I ran AM05 calculations in SIESTA 5.4.2 for 8 crystals that contain niobium, and the table below gives the formation energy and Debye temperature that came out of them.

\begin{tabular}{lrr}
\hline
crystal & formation energy (eV/atom) & elastic Debye temperature (K) \\
\hline
Ba2NbAlO6 (Fm-3m) & -3.15 & 590.6 \\
BaSr2Nb3O9 (P-3m1) & -3.05 & 553.6 \\
BaNbO3 (cubic perovskite) & -2.97 & 537.4 \\
Nb2O5 (C2/m) & -2.68 & 347.4 \\
NbP (I4\_1md) & -1.11 & 550.3 \\
TaNbC2 (P4/mmm) & -0.67 & 645.3 \\
NbC (rock salt) & -0.65 & 780.9 \\
NbNiSi (half-Heusler) & -0.41 & 466.3 \\
\hline
\end{tabular}

I looked for a link between the Debye temperature and the formation energy, but within this table there is none that stands out. BaSr2Nb3O9 and NbP have nearly the same Debye temperature, 553.6 K and 550.3 K, yet their formation energies differ clearly, at -3.05 eV/atom and -1.11 eV/atom. Averaged over the 4 crystals that contain oxygen, the formation energy is -2.96 eV/atom, compared with -0.71 eV/atom for the rest.